## Results for crystals that contain arsenic: density, band gap and mean nearest-neighbour distance

For 9 crystals that contain arsenic, the density, band gap and mean nearest-neighbour distance were calculated with HSE06, using the unnamed code, and are summarised in the table. The mean atomic mass is not a result of the calculations but follows from the formula.

```
crystal       structure  mean atomic mass (u)  density (g/cm³)  band gap (eV)  mean nearest-neighbour distance (Å)
SrMg2As2          P-3m1                    57              3.8           1.96                               2.7818
AlGaCd2As2S2         Pm                    67              4.6           1.72                               2.4115
MgGeAs2           I-42d                    62              4.1           1.50                               2.4832
ZnAlAsSe            R3m                    62              4.4           2.35                               2.4418
SrBiAsO6           P312                    52              6.1           3.40                               1.9490
Mo3As2P           P-62c                    78              8.5           0.00                               2.4916
CaSiAs2           I-42d                    55              3.7           1.56                               2.4938
Sr2ZnAsP         Cmc2_1                    69              4.4           1.23                               2.7316
AsTe2         CdI2 type                   110              6.7           0.00                               2.9097
```

The mean atomic mass and the band gap tend to move in opposite directions, a higher mean atomic mass usually being accompanied by a smaller band gap. An exception is seen for ZnAlAsSe and CaSiAs2: ZnAlAsSe has the higher mean atomic mass of the two (62 u against 55 u), yet its band gap is larger (2.35 eV against 1.56 eV). Averaged over the 3 crystals that contain strontium, the band gap is 2.20 eV. For the remaining crystals the average is 1.19 eV.